## A comparison of gap between filled and empty levels and maximum atomic spin moment across point defects in crystals that contain barium

This table summarizes calculated values of gap between filled and empty levels and maximum atomic spin moment for 9 point defects in crystals that contain barium. Each value comes from HSE06@PBE, as implemented in GPAW. The geometries were taken from an earlier relaxation with PBE.

```
crystal     crystal structure                                               defect  gap between filled and empty levels (eV)  max. spin moment of an atom (μB)
Ba2As2Se5                P2_1           As vacancy (site 4 of 4), cell of 35 atoms                                      0.59                               0.1
BaCl2                    Pnma          Cl vacancy (12-fold site), cell of 23 atoms                                      1.02                               0.0
BaLiGaF6                 P312                     H interstitial, cell of 28 atoms                                      5.03                               0.3
BaSrCl2F2                Imma                            S-doped, cell of 24 atoms                                      1.92                               0.4
BaI2                     Pnma                                             6.25% Se                                      1.77                               0.3
Ba2Zr2N3F3              P-4m2            F vacancy (4-fold site), cell of 29 atoms                                      1.41                               0.1
Ba2ZrSnO6              P4/mmm                     F interstitial, cell of 31 atoms                                      3.10                               0.3
BaLaGaO4           P2_12_12_1                           Ge-doped, cell of 28 atoms                                      1.23                               0.1
BaSrF4                 Pmn2_1  F vacancy (next to 3 Ba and 1 Sr), cell of 23 atoms                                      1.24                               0.0
```

- On the whole, the maximum atomic spin moment is larger where the gap between filled and empty levels is larger, although the trend is not strict.
- Not every pair follows this pattern. Although the F vacancy in BaSrF4 has a larger gap between filled and empty levels than the As vacancy in Ba2As2Se5, 1.24 eV versus 0.59 eV, its maximum atomic spin moment of 0.0 μB is smaller than that of the As vacancy in Ba2As2Se5, which is 0.1 μB.
- Of all entries, the H interstitial in BaLiGaF6 shows the largest gap between filled and empty levels and the As vacancy in Ba2As2Se5 the smallest.